**Table of distance to the site's neighbours and maximum gap near the Fermi level for chlorine-doped crystals**

Here are 9 chlorine-doped crystals with their distance to the site's neighbours and maximum gap near the Fermi level, calculated with PBE+D3(BJ) using VASP.

```
crystal     crystal structure                                                                 defect  mean distance to neighbours (Å)  max. gap near the Fermi level (eV)
PtO2                CdI2 type                                             Cl-doped, cell of 27 atoms                            2.359                               0.820
MoSeS                    C2/m                                             Cl-doped, cell of 24 atoms                            2.491                               0.551
MoS2                 P6_3/mmc   Cl-doped, +1.5% biaxial strain in the (0001) plane, cell of 24 atoms                            2.521                               0.439
PtSn2Se4S2                 Cm                                             Cl-doped, cell of 27 atoms                            2.675                               0.288
ZrSeS                    P3m1                                             Cl-doped, cell of 27 atoms                            2.696                               0.544
ZrSe2               CdI2 type  Cl-doped, +0.75% biaxial strain in the (0001) plane, cell of 27 atoms                            2.723                               0.297
ZrSnS4                  P-3m1                                             Cl-doped, cell of 36 atoms                            2.751                               0.615
Sn4Se3S5                   Pm                                             Cl-doped, cell of 24 atoms                            2.781                               0.619
InBi3Se3S3                 Cm                                             Cl-doped, cell of 30 atoms                            3.143                               0.345
```

In terms of distance to the site's neighbours, the range runs from 2.359 Å for Cl-doped PtO2 up to 3.143 Å for Cl-doped InBi3Se3S3. The distance to the site's neighbours and the maximum gap near the Fermi level don't seem to be related in any clear way here. On average, the distance to the site's neighbours is 2.752 Å for the 6 crystals that contain selenium and 2.544 Å for the others.